### Volume per atom and band gap of crystals that contain bismuth

We calculated volume per atom and band gap for 13 crystals that contain bismuth with optB88-vdW, running CP2K. The values follow.

```
crystal     structure  volume per atom (Å³)  band gap (eV)
Ca2TaBiO6        I4/m                 14.33            2.7
Bi4BrCl3O4       Amm2                 20.23            2.4
AgBiNF           P3m1                 19.52            1.0
Al6BiSb5        P-4m2                 30.81            1.0
Ge2BiSbSe5        R3m                 27.84            0.2
SnBiSbS4        I-4m2                 26.70            0.0
LiIn2BiS2       I-4m2                 28.05            0.0
AlGaBi2         I-42d                 33.69            0.0
Cs4Bi3Cl3          Cm                 47.57            0.0
Ba3SrBiSb        Imm2                 44.12            0.0
Ga4BiSb3        P-43m                 31.30            0.0
PbBiAsI2        P-6m2                 46.51            0.0
Ba2Bi2Te5       P-3m1                 40.55            0.0
```

A larger band gap tends to go with a smaller volume per atom, with some exceptions. The tendency fails for Al6BiSb5 and SnBiSbS4: band gap 1.0 eV against 0.0 eV, volume per atom 30.81 Å³ against 26.70 Å³. The crystal with the larger band gap, Al6BiSb5, has the larger volume per atom. Volume per atom ranges from 14.33 Å³ for Ca2TaBiO6 to 47.57 Å³ for Cs4Bi3Cl3.

Not all of these crystals are necessarily possible to make, which these calculations cannot show, and some exist only on paper.